The following table contains calculated values of the minimum optical phonon frequency, Debye temperature, elastic constant C11 and Poisson's ratio for 17 crystals of space group P3m1 that contain molybdenum. The calculations were carried out in UPET with PET-MAD-S 1.6.

| crystal | min. optical phonon at Γ (cm⁻¹) | elastic Debye temperature (K) | C11 (GPa) | Poisson's ratio |
|---|---|---|---|---|
| Nb5MoB3C3 | 83.6 | 533.3 | 443 | 0.354 |
| AgIrRuMo | 53.6 | 320.0 | 397 | 0.336 |
| HfMoSi | 123.0 | 308.8 | 203 | 0.331 |
| WMoC | 142.7 | 446.0 | 462 | 0.311 |
| Ta3MoC2 | 49.9 | 396.8 | 414 | 0.305 |
| Ru2Mo2P3C | 96.4 | 527.8 | 310 | 0.289 |
| Zr2MoCN2 | 104.5 | 586.5 | 410 | 0.288 |
| Hf2MoCN2 | 81.2 | 461.9 | 395 | 0.280 |
| Zr3Mo3C2N4 | 77.7 | 646.2 | 412 | 0.258 |
| TaMo2CN2 | 126.7 | 581.8 | 472 | 0.248 |
| Ti3Mo3C2N4 | 93.8 | 758.7 | 455 | 0.248 |
| TiMo3CN3 | 113.4 | 676.0 | 430 | 0.246 |
| Hf3Mo3C2N4 | 64.5 | 561.0 | 422 | 0.246 |
| HfNb2Mo3N6 | 85.4 | 659.5 | 457 | 0.241 |
| ZrMoCN | 137.8 | 681.0 | 425 | 0.222 |
| Nb2Mo2CN3 | 113.8 | 696.8 | 469 | 0.217 |
| Nb2MoCN2 | 160.9 | 716.6 | 503 | 0.215 |

For most entries, a higher Poisson's ratio is accompanied by a lower Debye temperature. An exception is found in Nb5MoB3C3 and Ta3MoC2: Nb5MoB3C3 has the higher Poisson's ratio of the two (0.354 against 0.305), yet its Debye temperature is higher than that of Ta3MoC2 (533.3 K against 396.8 K). The Poisson's ratio ranges from 0.215 for Nb2MoCN2 to 0.354 for Nb5MoB3C3.